## Work function and density of states near the Fermi level in a set of films that contain niobium

The table below lists the work function and density of states near the Fermi level of 16 films that contain niobium, all of which were calculated with RPBE in VASP. The geometries were not relaxed as part of these calculations, but had been relaxed beforehand with PBEsol.

| crystal | crystal structure | film | work function (eV) | DOS within 0.2 eV of the Fermi level (states/eV per atom) |
|---|---|---|---|---|
| Nb2C(100) | Pnma | 21.7 Å | 3.1 | 0.484 |
| Nb4V2C3(10-10) | – | 8 Å, V at the surface | 3.3 | 0.742 |
| Ta2Nb4C3(10-10) | – | 8 Å, Ta at the surface | 3.5 | 0.928 |
| Nb4Mo2C3(10-10) | – | 8 Å, Mo at the surface | 3.5 | 0.776 |
| TaNbCN(11-20) | R3m | 9.4 Å | 3.7 | 0.450 |
| Ta2NbW3(100) | – | 10 Å, Nb at the surface | 3.7 | 1.295 |
| TaNbC2(11-20) | P-6m2 | 9.1 Å | 3.8 | 0.557 |
| NbCd3(111) | Cu3Au type | 12.2 Å | 3.9 | 1.060 |
| NbVO4(100) | Imm2 | 7.9 Å | 4.0 | 0.212 |
| NbMnP(010) | Pnma | 7.1 Å | 4.2 | 0.869 |
| NbSb2(010) | C2/m | 7.2 Å | 4.3 | 0.616 |
| NbCu(11-20) | NiAs type | 8.0 Å | 4.4 | 0.741 |
| Nb2AsP(010) | Imm2 | 6.8 Å | 4.5 | 0.586 |
| TiNbSi4(010) | Amm2 | 3.5 Å | 4.5 | 0.952 |
| NbWO4(010) | Cmmm | 14.1 Å | 4.7 | 0.488 |
| NbVS4(010) | Cmmm | 16.6 Å | 5.3 | 0.623 |

The work function ranges from 3.1 eV for Nb2C(100), which has the smallest work function, up to 5.3 eV for NbVS4(010), which has the largest work function. There is no clear link between the density of states near the Fermi level and the work function in the data collected here.